Here are 10 phosphorus-doped crystals that contain oxygen with their distance to the site's neighbours, substitution energy, change in volume per atom and maximum gap near the Fermi level, all calculated with r2SCAN in the unnamed code.

```
crystal  crystal structure                     defect  mean distance to neighbours (Å)  substitution energy (eV)  change in volume (%)  max. gap near the Fermi level (eV)
MgMoO4                C2/m  P-doped, cell of 48 atoms                             2.23                     7.582                 4.730                                 1.5
BaWO4               I4_1/a  P-doped, cell of 24 atoms                             2.27                     6.111                 5.024                                 1.9
GeO2              P4_2/mnm  P-doped, cell of 48 atoms                             1.75                     1.915                 0.307                                 2.2
ZnGa2O4             spinel  P-doped, cell of 28 atoms                             2.28                     6.843                 5.004                                 1.2
LiTaO3                 R3c  P-doped, cell of 40 atoms                             2.42                     7.835                 4.217                                 1.2
BaAl2O4             P6_322  P-doped, cell of 42 atoms                             2.30                     7.145                 5.586                                 3.1
ZnO               wurtzite  P-doped, cell of 48 atoms                             2.01                     2.683                 1.095                                 1.1
SnO2                  Pa-3  P-doped, cell of 24 atoms                             2.17                     6.191                 8.228                                 0.7
Ba2I2O                Ibam  P-doped, cell of 50 atoms                             2.99                     5.781                 2.617                                 1.0
AlAgO2                R-3m  P-doped, cell of 52 atoms                             2.34                     7.113                 2.941                                 0.8
```

Sorting by maximum gap near the Fermi level does not bring the distance to the site's neighbours into any clear order in this set. Averaged over the crystals that contain barium, 3 in all, the maximum gap near the Fermi level is 2.0 eV. For the rest it is 1.2 eV. The maximum gap near the Fermi level ranges from 0.7 eV for P-doped SnO2 up to 3.1 eV for P-doped BaAl2O4.